Below are 10 crystals of space group I-4m2 that contain carbon with their density of states near the Fermi level, mean nearest-neighbour distance and density. The values come from PBEsol calculations in GPAW 26.7.0.

| crystal | DOS within 0.2 eV of the Fermi level (states/eV per atom) | mean nearest-neighbour distance (Å) | density (g/cm³) |
|---|---|---|---|
| VMoC | 0.71 | 2.00 | 7.567 |
| Zr4CN2 | 0.61 | 2.24 | 6.956 |
| Ti4PC | 0.80 | 2.15 | 4.237 |
| Si2C | 0.23 | 1.98 | 2.925 |
| Ge5C | 0.12 | 2.27 | 5.493 |
| Ge2Pb3C | 0.30 | 2.54 | 8.090 |
| HfTaNb2C4 | 0.31 | 2.23 | 10.925 |
| Ti4AsC | 0.92 | 2.17 | 4.763 |
| ZrZnAgC2 | 0.43 | 2.10 | 5.208 |
| Si3GeC2 | 0.20 | 1.99 | 3.793 |

Of all the entries, HfTaNb2C4 has the highest density, at 10.925 g/cm³. The lowest is that of Si2C, at 2.925 g/cm³. The density and the mean nearest-neighbour distance tend to rise together. The tendency does not hold for VMoC and Ti4AsC. Although VMoC has the higher density of the two (7.567 g/cm³, 4.763 g/cm³), its mean nearest-neighbour distance of 2.00 Å is smaller than the 2.17 Å of Ti4AsC.